The following data cover 9 films that contain indium. Their ionisation energy and minimum direct gap were calculated with PBEsol+D3, using GPAW 26.7.0. The geometries were taken from an earlier relaxation with PBE.

| crystal | crystal structure | film | ionisation energy (eV) | minimum direct gap (eV) |
|---|---|---|---|---|
| InCuSe2(110) | I-42d | 8.3 Å | 5.062 | 0.6 |
| AlIn2AsP2(11-20) | P3m1 | 4.2 Å | 5.465 | 2.0 |
| GaInSbAs(11-20) | R3m | 6.6 Å | 4.744 | 0.4 |
| In2AsP(11-20) | R3m | 10.7 Å | 5.036 | 0.8 |
| GaInAs2(11-20) | R3m | 10.6 Å | 4.942 | 0.7 |
| InCuO2(11-20) | R-3m | 10.1 Å | 4.699 | 0.2 |
| In3Sb2As(100) | Imm2 | 6.9 Å | 4.656 | 0.8 |
| CuInS2(110) | I-42d | 5.9 Å | 5.266 | 0.9 |
| AlGaInAs3(11-20) | P3m1 | 8.3 Å | 5.132 | 1.2 |

Crystals with a larger minimum direct gap tend to have a higher ionisation energy as well. The tendency does not hold for In3Sb2As(100) and InCuSe2(110). Here the crystal with the larger minimum direct gap, In3Sb2As(100) (0.8 eV against 0.6 eV), has the lower ionisation energy (4.656 eV against 5.062 eV). The largest minimum direct gap in the table belongs to AlIn2AsP2(11-20), at 2.0 eV, and the smallest to InCuO2(11-20), at 0.2 eV.